**Work function and density of states near the Fermi level of films that contain niobium**

Here you will find calculated values of the work function and density of states near the Fermi level for 8 films that contain niobium. The calculations were done with PBEsol in SIESTA. The calculations use structures that had first been relaxed with PBE.

```
crystal         crystal structure    film  work function (eV)  DOS within 0.2 eV of the Fermi level (states/eV per atom)
NbN(10-10)              NiAs type   7.7 Å               3.144                                                      0.462
Zr2NbN3(10-10)              P-3m1   8.4 Å               3.237                                                      0.580
TiNb3N4(100)                 Imm2   4.4 Å               3.444                                                      0.747
Nb2Mo3(100)                  C2/m  13.1 Å               3.741                                                      0.744
NbV(010)                     Cmmm  13.9 Å               4.102                                                      1.425
NbW6(110)                    C2/m   8.8 Å               4.347                                                      0.732
NbNi2Ge(100)                 Pmmn   6.0 Å               4.396                                                      0.974
NbW(010)                     Cmme   6.9 Å               4.448                                                      0.990
```

NbW(010) has the largest work function in this set, 4.448 eV, while NbN(10-10) has the smallest, 3.144 eV. Looking at the work function and the density of states near the Fermi level side by side, the two tend to rise together. Compare NbW6(110) with TiNb3N4(100). Although NbW6(110) has the larger work function (4.347 eV, against 3.444 eV for TiNb3N4(100)), its density of states near the Fermi level of 0.732 states/eV per atom is lower than the 0.747 states/eV per atom of TiNb3N4(100). Averaged over the 3 crystals that contain nitrogen, the work function is 3.275 eV. For the remaining crystals the mean is 4.207 eV.